**Table of Fermi velocity, density of states near the Fermi level and mean nearest-neighbour distance, crystals with the Heusler structure that contain platinum**

Below are the Fermi velocity, density of states near the Fermi level and mean nearest-neighbour distance of 8 crystals with the Heusler structure that contain platinum, each obtained from a PBEsol calculation in the unnamed plane-wave code.

| crystal | mean Fermi velocity (×10⁵ m/s) | DOS within 0.2 eV of the Fermi level (states/eV per atom) | mean nearest-neighbour distance (Å) |
|---|---|---|---|
| AlCu2Pt | 10.2 | 0.3 | 2.56 |
| Al2NiPt | 8.0 | 0.4 | 2.57 |
| TiHgPt2 | 4.6 | 0.7 | 2.76 |
| TiZnPt2 | 4.5 | 0.7 | 2.67 |
| Ti2PtMo | 3.6 | 0.4 | 2.69 |
| LaTiPt2 | 3.2 | 1.3 | 2.94 |
| Ti2NbPt | 2.8 | 1.0 | 2.72 |
| Ti2VPt | 2.7 | 0.9 | 2.67 |

In most cases, the density of states near the Fermi level is higher where the mean nearest-neighbour distance is larger. One case against the trend: for TiHgPt2 the mean nearest-neighbour distance is 2.76 Å and the density of states near the Fermi level is 0.7 states/eV per atom, for Ti2VPt the mean nearest-neighbour distance is 2.67 Å and the density of states near the Fermi level is 0.9 states/eV per atom. The larger mean nearest-neighbour distance here comes with the lower density of states near the Fermi level. AlCu2Pt sits at the bottom in mean nearest-neighbour distance with 2.56 Å. LaTiPt2 sits at the top with 2.94 Å.